We calculated the transverse speed of sound, longitudinal speed of sound and bulk modulus of 9 crystals of space group Cmc2_1 that contain silicon. The method was PET-OMat-S. The program was UPET. The results are collected in the table below. The mean atomic mass is not a calculated result. It follows directly from the chemical formula.

| crystal | transverse speed of sound (km/s) | longitudinal speed of sound (km/s) | bulk modulus (GPa) | mean atomic mass (u) |
|---|---|---|---|---|
| Zr2TaCo2Si3 | 3.6 | 6.25 | 171.9 | 70.69 |
| Pd3PtSi4 | 2.6 | 5.15 | 151.4 | 78.34 |
| ZrTi3Si4 | 4.4 | 7.55 | 142.2 | 43.40 |
| Pd3PtSi2Ge2 | 2.3 | 4.69 | 137.6 | 89.47 |
| Pd4Si3Ge | 2.5 | 5.04 | 135.2 | 72.82 |
| Li2La2GaSi2 | 2.9 | 4.84 | 56.0 | 59.66 |
| Li2La2Si2Sn | 2.8 | 4.64 | 55.3 | 66.65 |
| Li2La2Si2Pb | 2.4 | 4.18 | 53.7 | 79.30 |
| Ag2SiTe3 | 1.5 | 3.15 | 37.8 | 104.44 |

Which crystal has the highest bulk modulus? The answer is Zr2TaCo2Si3, with 171.9 GPa. The lowest bulk modulus is found for Ag2SiTe3, with 37.8 GPa. A pattern appears when we sort by longitudinal speed of sound. As the longitudinal speed of sound becomes higher, the bulk modulus mostly becomes higher. Some crystals may break the pattern. The trend has exceptions, and ZrTi3Si4 and Zr2TaCo2Si3 are one example. ZrTi3Si4 has a higher longitudinal speed of sound than Zr2TaCo2Si3 (7.55 km/s versus 6.25 km/s). Still, the bulk modulus of ZrTi3Si4 is lower (142.2 GPa versus 171.9 GPa). Look at Pd3PtSi2Ge2 and Li2La2Si2Sn. They nearly share the same longitudinal speed of sound: 4.69 km/s against 4.64 km/s. But the bulk modulus of Pd3PtSi2Ge2 is 137.6 GPa, while that of Li2La2Si2Sn is 55.3 GPa.